### Effective hole mass and density of crystals that contain scandium

We calculated the effective hole mass and density of 8 crystals that contain scandium with PBEsol in VASP, and the results are listed below.

| crystal | hole mass (mₑ) | density (g/cm³) |
|---|---|---|
| ScAl4BN6 (P3m1) | 1.068 | 3.3 |
| KScZr2O6 (Amm2) | 1.794 | 4.3 |
| CsLuScAsC (P4_2mc) | 0.745 | 4.8 |
| Sc2AlInSe6 (R3) | 0.738 | 5.0 |
| Sc5Ga2N7 (C2/m) | 0.417 | 5.1 |
| Sc2AlInN4 (C2) | 0.446 | 5.5 |
| Sc2Ge2Te3Se2 (Cm) | 0.223 | 5.5 |
| ScInN2 (Pmma) | 0.740 | 5.6 |

The density and the effective hole mass mostly pull in opposite directions here: a higher density usually comes with a smaller effective hole mass. Not every crystal fits, though. ScInN2 has a higher density than Sc5Ga2N7 (5.6 g/cm³ against 5.1 g/cm³), yet a larger effective hole mass (0.740 mₑ against 0.417 mₑ).